Calculations with optB86b-vdW in VASP 6.6.1 provided the work function and density of states near the Fermi level of the 10 films that contain titanium in the table. All crystal structures were relaxed beforehand with PBEsol.

```
crystal	crystal structure	film	work function (eV)	DOS within 0.2 eV of the Fermi level (states/eV per atom)
TiZn3(111)	Cu3Au type	11.1 Å	4.02	0.837
TiSi2(001)	Fddd	10.6 Å	3.86	0.564
ZrTi(10-10)	P-3m1	5.3 Å	3.95	1.635
TiGe2(010)	Immm	7.0 Å	4.40	0.646
Ti2N(001)	I4_1/amd	6.6 Å	3.74	0.688
TiTa(100)	Cmmm	9.7 Å	3.72	1.556
TiSiGe(110)	F222	6.3 Å	4.79	0.515
TiNbSi2(100)	–	7 Å, Nb at the surface	4.02	0.662
TiSi(100)	Pnma	12.9 Å	3.16	0.544
ZrTiSi2(100)	–	7 Å, Zr at the surface	3.73	0.521
```

The density of states near the Fermi level and the work function show no systematic relation here. With 4.79 eV, the work function of TiSiGe(110) is the largest in the set. With 3.16 eV, that of TiSi(100) is the smallest.